**Notes on crystals that contain lead: density and volume per atom**

We consider 14 crystals that contain lead. Their density and volume per atom were computed in SIESTA at the LDA level and are listed below. One column differs in kind. The mean atomic mass follows from the formula and is not a calculated result. We note that LDA usually underestimates volumes slightly. The densities are then slightly too high.

```
crystal      structure  mean atomic mass (u)  density (g/cm³)  volume per atom (Å³)
Ta3Ge2Pb3C4       P3m1                   113           10.040                 18.71
NbPb2O4         I4/mmm                    82            9.289                 14.59
Mg2In2HgPb          Pm                   114            8.251                 23.01
ScNbPb2O6         Pmm2                    65            8.152                 13.20
CaMoPb2O6        Fm-3m                    65            7.845                 13.68
BaSrPb2O6         P4mm                    74            7.823                 15.61
BaTi2PbO6       P4/mmm                    54            7.418                 12.00
Zr2SnPbO6       P4/mmm                    60            7.229                 13.88
SnPb3S4           Cmmm                   109            7.223                 24.96
Pb4As2Te2S5       R-3m                   107            7.154                 24.89
Sr2TiPbO6       P4/mmm                    53            6.643                 13.16
Ba2PbP2         Cmc2_1                   109            5.970                 30.25
SrPbS2          P4/mmm                    90            5.803                 25.68
Si2Ge3Pb         I-4m2                    80            5.538                 24.05
```

At the top of the range lies Ba2PbP2, with a volume per atom of 30.25 Å³. At the bottom lies BaTi2PbO6, with 12.00 Å³. A trend is visible. Crystals with a larger volume per atom mostly show a higher mean atomic mass. Compare SrPbS2 and Ta3Ge2Pb3C4. The volume per atom of SrPbS2 is larger, at 25.68 Å³ against 18.71 Å³. Yet its mean atomic mass is lower: 90 u against 113 u. On average, the volume per atom is 13.73 Å³ for the 7 crystals that contain oxygen, and 24.51 Å³ for the rest.